**Calculated net spin moment per atom, bulk modulus, volume per atom and elastic constant C11 of crystals that contain manganese**

Each row gives the calculated net spin moment per atom, bulk modulus, volume per atom and elastic constant C11 for one of 13 crystals that contain manganese. The calculations used PBEsol, run in VASP.

```
crystal     structure  net moment per atom (μB)  bulk modulus (GPa)  volume per atom (Å³)  C11 (GPa)
Mn3Ge      Cu3Au type                       1.3               216.8                  11.6     245.39
MnNi2Si       Heusler                       0.9               204.2                  11.1     201.11
Mn2CoAu        P4/mmm                       2.2               165.0                  13.5     224.38
MnCdCoSi         P4mm                       0.6               154.3                  12.9     298.26
MnZn2Au        P4/mmm                       0.7               131.7                  14.1     213.96
SrMnSO6          P312                       0.3               131.2                  11.6     283.29
MnZnC2O6          R-3                       0.5               120.8                   9.7     234.08
MnO         rock salt                       2.3               115.9                  10.2     135.37
MnO2            Fd-3m                       1.0               110.6                  10.7     175.19
MnZn2          P4/mmm                       0.9                80.7                  16.1     149.49
MnSe      zinc blende                       2.4                40.0                  24.6      49.14
MnInCl3           R3m                       1.0                34.1                  24.4      57.28
CsRbMnH6        F-43m                       0.3                13.6                  18.0      22.08
```

Of all entries, Mn3Ge has the highest bulk modulus, at 216.8 GPa. CsRbMnH6 has the lowest, at 13.6 GPa. A higher elastic constant C11 generally goes with a higher bulk modulus. The trend does not hold for SrMnSO6 against MnNi2Si. Although SrMnSO6 has a higher elastic constant C11, 283.29 GPa compared with 201.11 GPa, its bulk modulus of 131.2 GPa is lower than the 204.2 GPa of MnNi2Si. Another case concerns MnCdCoSi and Mn3Ge. The elastic constant C11 is higher for MnCdCoSi (298.26 GPa versus 245.39 GPa), and yet the bulk modulus of MnCdCoSi (154.3 GPa) is lower than that of Mn3Ge (216.8 GPa).